Crystals of space group R-3 and their net spin moment per atom and density

This section treats 11 crystals of space group R-3. The table gives their net spin moment per atom and density, each computed with PBE in VASP.

```
crystal    net moment per atom (μB)  density (g/cm³)
MnCrO3                         0.20             5.19
CaLi3MnP3                      0.00             2.38
MnNiO3                         1.00             5.53
Li2IrWO6                       0.10             7.78
Sr2YRuO6                       0.30             5.46
Sr2LaRuO6                      0.30             5.63
FeCu5Sn6                       0.14             7.85
Sr2ScRuO6                      0.30             5.33
LiRuF6                         0.38             3.33
Li3CoF6                        0.20             3.10
LiMnPO4                        0.71             3.06
```

Across the table, the density and the net spin moment per atom vary without a recognizable pattern. A near match in density between MnNiO3 (5.53 g/cm³) and Sr2LaRuO6 (5.63 g/cm³) does not carry over to the net spin moment per atom, which is 1.00 μB for the one and 0.30 μB for the other. MnNiO3 shows the largest net spin moment per atom in the table (1.00 μB), while CaLi3MnP3 shows the smallest (0.00 μB).